## Worked example: density and mean nearest-neighbour distance of crystals of two elements

For this exercise, 15 crystals of two elements were calculated with PBEsol in Quantum ESPRESSO, and the table gives their density and mean nearest-neighbour distance. The mean atomic mass is taken from the formula, not computed in the calculations.

| crystal | structure | density (g/cm³) | mean nearest-neighbour distance (Å) | mean atomic mass (u) |
|---|---|---|---|---|
| LiF | CsCl type | 2.699 | 2.180 | 12.97 |
| CaGe2 | P6_3mc | 4.472 | 2.678 | 61.78 |
| ZrO2 | I4/m | 4.806 | 1.989 | 41.07 |
| Y2O3 | Pn-3m | 5.086 | 2.288 | 45.16 |
| PdF2 | Pa-3 | 6.532 | 2.155 | 48.14 |
| TiAs2 | Pnnm | 6.538 | 2.600 | 65.90 |
| SbO2 | fluorite | 7.048 | 2.274 | 51.25 |
| ZnSb2 | Pa-3 | 7.139 | 2.733 | 102.97 |
| PdSe | P4_2/m | 7.884 | 2.434 | 92.70 |
| Bi4S3 | R-3m | 8.082 | 2.871 | 133.16 |
| CdCu | Fd-3m | 9.469 | 2.716 | 87.98 |
| NiAg | Cmmm | 10.085 | 2.603 | 83.28 |
| AlRu7 | Fm-3m | 11.363 | 2.667 | 91.81 |
| WN2 | P-6m2 | 12.425 | 1.634 | 70.62 |
| NbW4 | R-3m | 17.232 | 2.737 | 165.65 |

Crystals with a larger mean nearest-neighbour distance mostly have a higher mean atomic mass as well. A case that runs against it is Y2O3, whose mean nearest-neighbour distance of 2.288 Å exceeds the 1.634 Å of WN2, while its mean atomic mass of 45.16 u is lower than the value for WN2, 70.62 u. Another exception is found when we compare CaGe2 with PdSe. The mean nearest-neighbour distance of CaGe2 is larger, 2.678 Å against 2.434 Å, but its mean atomic mass is lower: 61.78 u for CaGe2 and 92.70 u for PdSe.